Crystals with the cubic Laves structure and their elastic constant C11, lattice parameter a and Debye temperature

The table below lists elastic constant C11, lattice parameter a and Debye temperature for 17 crystals with the cubic Laves structure. All values are calculated, using PBEsol in VASP.

| crystal | C11 (GPa) | a (Å) | elastic Debye temperature (K) |
|---|---|---|---|
| ZrCo2 | 311 | 6.799 | 467 |
| HfNi2 | 304 | 6.825 | 380 |
| ZrFe2 | 246 | 6.920 | 409 |
| TaV2 | 278 | 7.052 | 269 |
| CaNi2 | 155 | 7.071 | 384 |
| ThNi2 | 193 | 7.219 | 258 |
| HfZn2 | 208 | 7.231 | 319 |
| LaNi2 | 155 | 7.234 | 260 |
| NbW2 | 341 | 7.440 | 298 |
| YRh2 | 244 | 7.441 | 358 |
| NaPt2 | 220 | 7.476 | 310 |
| ScAl2 | 199 | 7.530 | 615 |
| CaPd2 | 154 | 7.607 | 304 |
| NaAu2 | 118 | 7.797 | 206 |
| YAl2 | 182 | 7.808 | 485 |
| HfCd2 | 170 | 7.853 | 260 |
| Au2Bi | 154 | 7.941 | 164 |

Of all these crystals, Au2Bi has the largest lattice parameter a and ZrCo2 the smallest. The values are 7.941 Å and 6.799 Å. There is a rough inverse trend. A higher elastic constant C11 mostly comes with a smaller lattice parameter a. NaPt2 and CaNi2 go against this. NaPt2 has the higher elastic constant C11 of the two (220 GPa against 155 GPa), but its lattice parameter a is larger: 7.476 Å against 7.071 Å. Another case is NbW2 against ZrFe2. With 341 GPa against 246 GPa, NbW2 has the higher elastic constant C11. Even so, its lattice parameter a is larger: 7.440 Å for NbW2 and 6.920 Å for ZrFe2. Group the crystals by whether they contain nickel. The 4 that do have a mean lattice parameter a of 7.087 Å. The others come to 7.453 Å.